Crystals that contain lithium: longitudinal speed of sound, elastic constant C44, elastic constant C13 and Debye temperature

We use Quantum ESPRESSO to calculate, with PBEsol, the longitudinal speed of sound, elastic constant C44, elastic constant C13 and Debye temperature of 17 crystals that contain lithium. The table collects the results.

| crystal | longitudinal speed of sound (km/s) | C44 (GPa) | C13 (GPa) | elastic Debye temperature (K) |
|---|---|---|---|---|
| LiAlO2 (I4_1/amd) | 9.822 | 164.57 | 94 | 1016 |
| Li2SbPO6 (R-3) | 8.269 | 143.97 | 132 | 782 |
| LiGaO2 (I4_1/amd) | 7.082 | 118.87 | 93 | 676 |
| Li2NbBiO6 (R-3) | 6.131 | 90.26 | 92 | 524 |
| LiMgAlF6 (P312) | 7.066 | 61.89 | 56 | 632 |
| NaLiTaNbO6 (R3) | 5.844 | 58.68 | 65 | 501 |
| Li3VO4 (I-42m) | 6.593 | 49.25 | 55 | 557 |
| Li3N (P6_3/mmc) | 8.783 | 43.89 | 17 | 854 |
| LiRhO2 (R-3m) | 5.610 | 35.09 | 76 | 450 |
| LiInO2 (R-3m) | 5.323 | 33.48 | 42 | 431 |
| LiInS2 (R-3m) | 4.912 | 28.65 | 24 | 365 |
| LiInSe2 (R-3m) | 3.933 | 25.11 | 21 | 279 |
| Li6NCl3 (P-3m1) | 6.251 | 24.81 | 17 | 517 |
| LiBiF6 (R-3) | 2.687 | 19.94 | 13 | 238 |
| LiAsF6 (R-3) | 3.375 | 18.84 | 12 | 313 |
| LiTaSe3 (R3c) | 3.507 | 15.91 | 38 | 219 |
| LiMg (WC type) | 5.518 | 9.64 | 7 | 330 |

We find the highest Debye temperature for LiAlO2, at 1016 K, and the lowest Debye temperature for LiTaSe3, at 219 K. The Debye temperature and the longitudinal speed of sound mostly go up together in this table. Compare Li2NbBiO6 and Li6NCl3. The Debye temperature of Li2NbBiO6 is higher, 524 K against 517 K, but its longitudinal speed of sound is lower: 6.131 km/s against 6.251 km/s. Each step down the group lowers the Debye temperature: LiInO2 431 K, LiInS2 365 K, LiInSe2 279 K.